## Effective electron mass and minimum direct gap of crystals that contain bismuth

For this exercise I calculated the effective electron mass and minimum direct gap of 8 crystals that contain bismuth with mBJ, running VASP, and collected the results in the table below. Before these calculations, I relaxed the crystal structures with a different method, PBEsol. The mean atomic mass column is taken from the formula, not from the calculations.

| crystal | electron mass (mₑ) | mean atomic mass (u) | minimum direct gap (eV) |
|---|---|---|---|
| LiBiO3 (C2/m) | 0.6 | 52.8 | 2.3 |
| K2NbBiO6 (Fm-3m) | 0.3 | 47.6 | 1.1 |
| Li2BiPO6 (R3) | 0.8 | 35.0 | 2.6 |
| KTi2BiO6 (P4/mmm) | 0.9 | 44.0 | 3.2 |
| Sc2AlBiO6 (Cm) | 1.1 | 42.2 | 3.0 |
| AlBiO4 (P3_221) | 0.8 | 50.0 | 2.8 |
| NbBiO4 (Cmmm) | 0.7 | 61.0 | 2.0 |
| ScAlBi2O6 (P4/mmm) | 0.2 | 58.6 | 2.2 |

The largest minimum direct gap in the table belongs to KTi2BiO6 (3.2 eV), the smallest to K2NbBiO6 (1.1 eV). As a rule, where the effective electron mass is larger, the minimum direct gap is larger too. Among the exceptions I count K2NbBiO6 and ScAlBi2O6. Here the crystal with the larger effective electron mass, K2NbBiO6 (0.3 mₑ against 0.2 mₑ), has the smaller minimum direct gap (1.1 eV against 2.2 eV).